Below are 9 crystals of three elements with their shear modulus, mean nearest-neighbour distance, maximum zone-centre phonon frequency without LO shift and density, each calculated with MACE-MPA-0 using MACE.

| crystal | shear modulus (GPa) | mean nearest-neighbour distance (Å) | max. phonon at Γ, no LO shift (cm⁻¹) | density (g/cm³) |
|---|---|---|---|---|
| Pt3Ir5Si4 (P3m1) | 62.6 | 2.434 | 358.4 | 15.3 |
| Ta2SiGe (Pmmm) | 68.7 | 2.632 | 312.4 | 11.8 |
| MnPt3O8 (C2/m) | 71.6 | 2.012 | 611.4 | 9.5 |
| Fe2NiCu (P3m1) | 47.5 | 2.530 | 239.6 | 8.2 |
| GaAuS2 (R-3m) | 24.8 | 2.363 | 408.2 | 6.6 |
| FeSeS (Pmn2_1) | 94.3 | 2.269 | 330.1 | 6.2 |
| Cu5AuI6 (P3m1) | 11.6 | 2.641 | 145.8 | 6.1 |
| VMnP2 (P-3m1) | 99.5 | 2.323 | 392.8 | 5.5 |
| BaMgSe2 (R-3m) | 18.6 | 2.970 | 230.7 | 4.7 |

In general, crystals with a larger mean nearest-neighbour distance have a lower maximum zone-centre phonon frequency without LO shift, although the relation is only approximate. The trend does not hold for GaAuS2 and FeSeS. With 2.363 Å against 2.269 Å, GaAuS2 has the larger mean nearest-neighbour distance, and still its maximum zone-centre phonon frequency without LO shift, at 408.2 cm⁻¹, is higher than that of FeSeS, at 330.1 cm⁻¹. Of all the crystals listed, MnPt3O8 has the highest maximum zone-centre phonon frequency without LO shift (611.4 cm⁻¹) and Cu5AuI6 the lowest (145.8 cm⁻¹).